### Band gaps across a set of crystals that contain sulfur

The table below gives the band gaps of 18 crystals that contain sulfur, calculated with HSE06 in the unnamed plane-wave code. Do not confuse the mean atomic mass with the calculated values. It is taken from the formula.

<table>
<tr><th>crystal</th><th>mean atomic mass (u)</th><th>band gap (eV)</th></tr>
<tr><td>BaZrS3 (Pnma)</td><td>65</td><td>1.79</td></tr>
<tr><td>CdS (Fm-3m)</td><td>72</td><td>1.24</td></tr>
<tr><td>PbS (zinc blende)</td><td>120</td><td>1.29</td></tr>
<tr><td>BaS3 (P-42_1m)</td><td>58</td><td>2.48</td></tr>
<tr><td>BaS (NiAs type)</td><td>85</td><td>3.37</td></tr>
<tr><td>SiS2 (R-3m)</td><td>31</td><td>2.23</td></tr>
<tr><td>CuInS2 (chalcopyrite)</td><td>61</td><td>1.30</td></tr>
<tr><td>GeS2 (P4_2/nmc)</td><td>46</td><td>2.27</td></tr>
<tr><td>MoS2 (P6_3/mmc)</td><td>53</td><td>1.97</td></tr>
<tr><td>ZnS (rock salt)</td><td>49</td><td>0.75</td></tr>
<tr><td>SnS (Aem2)</td><td>75</td><td>2.41</td></tr>
<tr><td>CaS (CsCl type)</td><td>36</td><td>2.25</td></tr>
<tr><td>SnS (rock salt)</td><td>75</td><td>0.45</td></tr>
<tr><td>Rb2S (antifluorite)</td><td>68</td><td>2.90</td></tr>
<tr><td>CdS (zinc blende)</td><td>72</td><td>2.10</td></tr>
<tr><td>Sr2SO (P4/mmm)</td><td>56</td><td>3.41</td></tr>
<tr><td>TiS2 (C2/m)</td><td>37</td><td>0.77</td></tr>
<tr><td>KCSN (Pbcm)</td><td>24</td><td>5.33</td></tr>
</table>

The band gap runs from 0.45 eV for SnS (rock salt) up to 5.33 eV for KCSN. For this set of crystals, mean atomic mass and band gap appear to be unrelated.